I ran WC calculations in Quantum ESPRESSO 7.5 for 9 films that contain oxygen, and the table collects their ionisation energy, electron affinity and band gap. I used structures that had already been relaxed with r2SCAN.

| crystal | crystal structure | film | ionisation energy (eV) | electron affinity (eV) | band gap (eV) |
|---|---|---|---|---|---|
| MgO(001) | rock salt | 8.4 Å | 5.228 | 1.55 | 3.67 |
| HfSiO4(100) | P-42_1m | 4.5 Å | 8.120 | 3.02 | 5.10 |
| RbBrO3(11-20) | R3m | 12.3 Å | 6.605 | 2.45 | 4.15 |
| BiPO4(100) | Cmcm | 10.5 Å | 7.326 | 4.15 | 3.18 |
| KAlMo2O8(10-10) | P-3m1 | 9.7 Å | 6.421 | 5.88 | 0.54 |
| Bi2SeO2(101) | I4/mmm | 11.1 Å | 4.620 | 3.29 | 1.33 |
| HfGeO4(10-10) | P6_3mc | 5.2 Å | 5.655 | 4.46 | 1.20 |
| K2HBrO(100) | P2_1/m | 19.0 Å | 4.479 | 1.08 | 3.40 |
| Ta2O5(010) | Cmmm | 6.5 Å | 5.636 | 3.72 | 1.92 |

On the whole, electron affinity falls as band gap rises in this table, with some exceptions. One case against the trend: for HfSiO4(100) the band gap is 5.10 eV and the electron affinity is 3.02 eV, for K2HBrO(100) the band gap is 3.40 eV and the electron affinity is 1.08 eV. The larger band gap here comes with the larger electron affinity. I also found BiPO4(100) and Bi2SeO2(101) going against it. With 3.18 eV against 1.33 eV, BiPO4(100) has a larger band gap than Bi2SeO2(101), while its electron affinity of 4.15 eV is larger than that of Bi2SeO2(101), which is 3.29 eV. Of all entries, HfSiO4(100) has the largest band gap, at 5.10 eV, and KAlMo2O8(10-10) has the smallest, at 0.54 eV.